### Formation energy and mean nearest-neighbour distance of crystals of two elements

Using UPET with PET-OMat-S, we computed the formation energy and mean nearest-neighbour distance of 13 crystals of two elements. The table gives the values.

\begin{tabular}{lrr}
\hline
crystal & formation energy (eV/atom) & mean nearest-neighbour distance (Å) \\
\hline
InBi (R-3m) & 0.0619 & 3.49 \\
MnSn2 (I4/mcm) & -0.0369 & 2.75 \\
TiTe2 (Fd-3m) & -0.6682 & 2.78 \\
La3Si2 (P4/mbm) & -0.6304 & 2.91 \\
FePt (R-3m) & -0.1306 & 2.69 \\
PtSn (NiAs type) & -0.5813 & 2.76 \\
ZnS (P4\_2/mnm) & -0.7803 & 2.33 \\
NaIn3 (Fm-3m) & -0.1042 & 3.27 \\
TiSn2 (I4/mcm) & -0.2287 & 2.90 \\
NbN (rock salt) & -0.9014 & 2.23 \\
NiPd3 (Cu3Au type) & 0.0175 & 2.72 \\
CoRu2 (CdI2 type) & 0.1866 & 2.59 \\
NiMo5 (P-6m2) & 0.3407 & 2.69 \\
\hline
\end{tabular}

The highest formation energy in the table was found for NiMo5, at 0.3407 eV/atom. The lowest formation energy was that of NbN, at −0.9014 eV/atom. Across the table, the formation energy gave no clear indication of the mean nearest-neighbour distance.